Calculated band gap and volume per atom of crystals that contain chlorine

For each of 15 crystals that contain chlorine, band gap and volume per atom are given. These were obtained with PBEsol, run in VASP.

| crystal | structure | band gap (eV) | volume per atom (Å³) |
|---|---|---|---|
| KNaWCl6 | F-43m | 0.000 | 24.471 |
| LiScNCl | R3m | 3.500 | 13.801 |
| Rb2YCuCl6 | Fm-3m | 2.587 | 26.274 |
| SnPbSbCl | R3m | 0.000 | 29.676 |
| Cs4PCl | P-6m2 | 0.290 | 38.872 |
| Cs2LiSbCl6 | Fm-3m | 2.854 | 28.115 |
| ZnCdAsCl | R3m | 0.000 | 25.466 |
| Ni2PCl | P3m1 | 0.000 | 14.697 |
| CaCdAsCl | P-6m2 | 0.000 | 27.916 |
| Zn2BrCl3 | P-6m2 | 0.847 | 24.407 |
| ZrVCl6 | Fm-3m | 0.406 | 28.653 |
| Ag2BrCl | R-3m | 0.551 | 21.486 |
| Mn2NCl | P3m1 | 0.000 | 12.523 |
| Fe2AsCl | P-6m2 | 0.000 | 15.393 |
| PbCl2 | rutile | 2.900 | 32.703 |

A close match in volume per atom is found for Cs2LiSbCl6 and ZrVCl6, at 28.115 Å³ and 28.653 Å³. In band gap they are clearly apart, at 2.854 eV and 0.406 eV. Knowing the volume per atom of a crystal here says little about its band gap. Averaged over the 3 crystals that contain arsenic, the band gap is 0.000 eV. Over the remaining crystals it is 1.161 eV.